The table below lists maximum gap near the Fermi level and maximum shift of a host atom for 11 point defects in crystals that contain selenium. All values were calculated with r2SCAN+D3(BJ) in VASP 6.6.1.

```
crystal,crystal structure,defect,max. gap near the Fermi level (eV),max. shift of a host atom (Å)
Sn4Se7S,Pm,"Sn vacancy (site 1 of 4), cell of 23 atoms",0.487,2.130
ZrHf2Se3S3,P3m1,"Hf vacancy (site 1 of 2), cell of 35 atoms",0.890,1.122
ZrSe2,CdI2 type,"Zr vacancy, cell of 26 atoms",0.834,1.048
Sb4Se3S3,P2_1/m,"Sb vacancy (next to 5 S and 1 Se), cell of 39 atoms",0.597,0.671
Ga7InTe3Se5,P3m1,"Te vacancy (site 3 of 3), cell of 47 atoms",0.632,0.452
SnSe2,CdI2 type,"Cu interstitial, cell of 28 atoms",0.498,0.258
Sb4Te3Se3,P-1,"Sb vacancy (next to 2 Se and 4 Te), cell of 29 atoms",0.326,0.252
Mo4Se3S5,Cm,"Se-on-Mo antisite (site 1 of 4), cell of 24 atoms",0.452,0.200
Ga4Se3S,P3m1,"S vacancy, cell of 31 atoms",0.502,0.107
Ga2TeSe,P6_3mc,"Se-on-Te antisite, cell of 32 atoms",0.874,0.057
WMoSe4,P-3m1,"H interstitial, cell of 37 atoms",0.729,0.050
```

There is no clear link between maximum gap near the Fermi level and maximum shift of a host atom among these crystals. The maximum gap near the Fermi level ranges from 0.326 eV for the Sb vacancy in Sb4Te3Se3 to 0.890 eV for the Hf vacancy in ZrHf2Se3S3. The Hf vacancy in ZrHf2Se3S3 has a maximum gap near the Fermi level of 0.890 eV and the Se-on-Te antisite in Ga2TeSe one of 0.874 eV, nearly the same. The maximum shift of a host atom is 1.122 Å for the Hf vacancy in ZrHf2Se3S3 but 0.057 Å for the Se-on-Te antisite in Ga2TeSe.